### Point defects in crystals that contain titanium and their maximum shift of a host atom and density of states near the Fermi level

We look at the maximum shift of a host atom and density of states near the Fermi level of 13 point defects in crystals that contain titanium. The numbers are calculated, not measured. The method is r2SCAN+rVV10, and the program is the unnamed code.

| crystal | crystal structure | defect | max. shift of a host atom (Å) | DOS within 0.4 eV of the Fermi level (states/eV per atom) |
|---|---|---|---|---|
| ZrHfTi2W8 | P3m1 | W-on-Ti antisite (next to 3 Ti, 12 W and 1 Zr), cell of 36 atoms | 0.011 | 0.510 |
| TiTaNb2C4 | P2/m | Ta-on-Nb antisite (site 2 of 2), cell of 32 atoms | 0.017 | 0.318 |
| Ti2CoNi2Si4 | P3m1 | Ni-on-Co antisite, cell of 36 atoms | 0.035 | 0.256 |
| HfTi4N5 | R-3m | Ti-on-Hf antisite, cell of 40 atoms | 0.038 | 0.397 |
| TiCrC2 | R-3m | Ti-on-Cr antisite, cell of 28 atoms | 0.043 | 0.480 |
| TiNbCN | P-6m2 | N vacancy (next to 1 Nb and 4 Ti), cell of 35 atoms | 0.086 | 0.450 |
| ZrTiNbN3 | Imm2 | Zr-on-Nb antisite, cell of 30 atoms | 0.101 | 0.373 |
| TiCo6Mo | P-6m2 | Co vacancy (site 1 of 2), cell of 23 atoms | 0.103 | 0.992 |
| ZrTiN2 | P4/mmm | Ti vacancy, cell of 31 atoms | 0.130 | 0.399 |
| TiNbAl6 | C2/m | Al vacancy (next to 8 Al, 3 Nb and 1 Ti), cell of 23 atoms | 0.134 | 0.466 |
| TiAl2NiCu4 | Pmmm | Ni-on-Ti antisite, cell of 32 atoms | 0.177 | 0.505 |
| TiAl6Mo | C2/m | O interstitial, cell of 25 atoms | 0.200 | 0.300 |
| TiMoSe2S2 | P3m1 | Mo interstitial, cell of 25 atoms | 2.979 | 0.368 |

The maximum shift of a host atom and the density of states near the Fermi level show no clear relation in this table. The maximum shift of a host atom of the Zr-on-Nb antisite in ZrTiNbN3 is 0.101 Å, and that of the Co vacancy in TiCo6Mo is 0.103 Å. These are close. The density of states near the Fermi level is not: 0.373 states/eV per atom for the Zr-on-Nb antisite in ZrTiNbN3, 0.992 states/eV per atom for the Co vacancy in TiCo6Mo. Of all crystals in the table, the Co vacancy in TiCo6Mo has the highest density of states near the Fermi level, at 0.992 states/eV per atom. The lowest density of states near the Fermi level belongs to the Ni-on-Co antisite in Ti2CoNi2Si4, at 0.256 states/eV per atom.